### Results: ionisation energy, electron affinity, minimum direct gap and mean nearest-neighbour distance of films that contain selenium

This page collects the ionisation energy, electron affinity, minimum direct gap and mean nearest-neighbour distance of 13 films that contain selenium, as calculated with PBEsol in VASP.

| crystal | crystal structure | film | ionisation energy (eV) | electron affinity (eV) | minimum direct gap (eV) | mean nearest-neighbour distance (Å) |
|---|---|---|---|---|---|---|
| Mg3Se2S(010) | Cmc2_1 | 10.8 Å | 6.3 | 3.5 | 2.7 | 2.4485 |
| MgCdSeS(11-20) | P3m1 | 6.3 Å | 6.2 | 3.7 | 2.4 | 2.4542 |
| Li2Ga2SeS3(11-20) | – | 8 Å, Se at the surface | 6.0 | 4.1 | 1.9 | 2.2619 |
| ZnCdSeS(11-20) | R3m | 4.1 Å | 5.9 | 3.7 | 2.2 | 2.3340 |
| CdSe(110) | zinc blende | 10.8 Å | 5.7 | 4.5 | 1.2 | 2.6001 |
| ZnSe(110) | zinc blende | 10.0 Å | 5.7 | 3.9 | 1.8 | 2.4039 |
| Cd5HgTe3Se3(010) | Cm | 6.7 Å | 5.3 | 4.1 | 1.2 | 2.6466 |
| Zn5Te4Se(11-20) | R3m | 6.4 Å | 5.3 | 3.8 | 1.8 | 2.5313 |
| HgSe(110) | zinc blende | 10.9 Å | 5.2 | 4.9 | 0.3 | 2.6152 |
| BaTiAg2Se4(001) | I222 | 12.6 Å | 5.1 | 4.3 | 0.7 | 2.5497 |
| PdPtSe4(001) | P2_1/c | 11.8 Å | 4.7 | 4.5 | 0.4 | 2.3861 |
| Pb5TeSe4(100) | C2/m | 12.6 Å | 4.6 | 4.0 | 0.6 | 2.8959 |
| Pb3TeSe2(110) | P2/m | 3.8 Å | 4.3 | 4.0 | 0.3 | 2.8149 |

In this set, Mg3Se2S(010) has the smallest electron affinity, at 3.5 eV, and HgSe(110) the largest electron affinity, at 4.9 eV. A larger minimum direct gap tends to go with a smaller electron affinity, although not in every case. Comparing CdSe(110) and Pb3TeSe2(110) shows an exception. The minimum direct gap is larger for CdSe(110) (1.2 eV) than for Pb3TeSe2(110) (0.3 eV). The electron affinity, however, is larger for CdSe(110) (4.5 eV) than for Pb3TeSe2(110) (4.0 eV).